Here we compare 10 crystals that contain silicon by their density and volume per atom. The values are not measured but calculated, with SevenNet-0 in SevenNet 0.13.0. The mean atomic mass is not a result of the calculations. It follows directly from the chemical formula.

| crystal | structure | density (g/cm³) | mean atomic mass (u) | volume per atom (Å³) |
|---|---|---|---|---|
| Pt6SiGe2 | P-6 | 15.8 | 149 | 15.682 |
| SiGe2Sn3O12 | P2 | 3.9 | 40 | 16.887 |
| HfTiTa2Si8 | P2 | 7.5 | 68 | 15.016 |
| Si2Sn | I4_1/amd | 3.9 | 58 | 24.785 |
| Ni6Si5Ge | Pm | 6.5 | 47 | 11.984 |
| Co3NiSiGe | Pm | 8.3 | 56 | 11.238 |
| HfTi2Si2 | I4/mmm | 6.6 | 66 | 16.640 |
| Si7C | I-42m | 2.5 | 26 | 17.479 |
| TiSi3O8 | P-4 | 2.0 | 22 | 18.241 |
| HfVCo2Si2 | Pmc2_1 | 8.4 | 67 | 13.298 |

The volume per atom ranges from 11.238 Å³ for Co3NiSiGe to 24.785 Å³ for Si2Sn. There is a tendency for volume per atom and density to run in opposite directions: a larger volume per atom generally comes with a lower density. An exception is Pt6SiGe2: its volume per atom is larger than that of Ni6Si5Ge (15.682 Å³ against 11.984 Å³), yet its density is higher (15.8 g/cm³ against 6.5 g/cm³). Pt6SiGe2 outweighs Ni6Si5Ge in density despite having more room per atom, because its mean atomic mass of 149 u exceeds that of Ni6Si5Ge, 47 u, and density is the ratio of mean atomic mass to volume per atom. Dividing the table into the 4 crystals that contain germanium and those that do not gives mean volume per atom values of 13.948 Å³ and 17.576 Å³ respectively.